Elastic constant C13, formation energy and Poisson's ratio of crystals that contain sulfur

We calculate the elastic constant C13, formation energy and Poisson's ratio of 9 crystals that contain sulfur with SevenNet-0+D3(BJ), using SevenNet, and collect the results below.

```
crystal	structure	C13 (GPa)	formation energy (eV/atom)	Poisson's ratio
Sb2S3	R-3m	34.21	-0.35	0.36
GaTlSeS	P3m1	20.74	-0.40	0.35
WMoSe2S2	P-6m2	20.47	-0.84	0.33
InS	P6_3/mmc	15.28	-0.60	0.31
Cs2CdS2O6	R-3m	14.18	-1.65	0.38
TiSnS4	P3m1	13.20	-0.95	0.30
Al4TeSeS2	P3m1	12.50	-0.64	0.30
GaInS2	P6_3mc	10.24	-0.64	0.31
Ga4TeSeS2	R3m	8.10	-0.54	0.27
```

- Sb2S3 tops the table in elastic constant C13 with 34.21 GPa. Ga4TeSeS2 sits at the bottom with 8.10 GPa.
- Crystals with a higher Poisson's ratio mostly have a higher elastic constant C13 as well.
- The trend fails for Cs2CdS2O6 against GaTlSeS: Cs2CdS2O6 leads in Poisson's ratio (0.38 against 0.35), but its elastic constant C13 is lower (14.18 GPa against 20.74 GPa).